## Crystals of space group P1 that contain phosphorus, calculated formation energy and band gap

VASP calculations with r2SCAN give the formation energy and band gap listed here for 15 crystals of space group P1 that contain phosphorus. Mean atomic masses come from the formulas, not from the calculations.

| crystal | formation energy (eV/atom) | band gap (eV) | mean atomic mass (u) |
|---|---|---|---|
| Hg2GeSnSb3P | 0.05 | 0.00 | 124 |
| Cd2Ge2Bi2AsP | 0.03 | 0.00 | 112 |
| Zn2Pb2SbAsP2 | −0.06 | 0.00 | 100 |
| Cd4SiGe3As4P4 | −0.17 | 0.86 | 70 |
| Zn2Ge2SbAsP2 | −0.18 | 0.80 | 67 |
| Zn2Sn2SbAsP2 | −0.20 | 0.50 | 78 |
| Zn2Si2SbAsP2 | −0.24 | 1.10 | 56 |
| Ga6In6Sb9As2P | −0.25 | 0.00 | 99 |
| In2CdSnAs3P | −0.28 | 0.00 | 90 |
| AlIn5SbAs3PN | −0.28 | 0.00 | 83 |
| Al4Ga2Sb3AsP2 | −0.41 | 1.23 | 62 |
| Al5Ga2InAs2P6 | −0.60 | 1.82 | 45 |
| Al3GaPN3 | −1.02 | 0.64 | 28 |
| TaNbP2 | −1.06 | 0.00 | 84 |
| Cs3P2Br4Cl5 | −1.34 | 2.09 | 68 |

The mean atomic mass and the band gap tend to move in opposite directions: a higher mean atomic mass mostly comes with a smaller band gap. Compare Cs3P2Br4Cl5 and Al3GaPN3: the mean atomic mass is higher for Cs3P2Br4Cl5 (68 u, against 28 u), but the band gap is larger (2.09 eV, against 0.64 eV).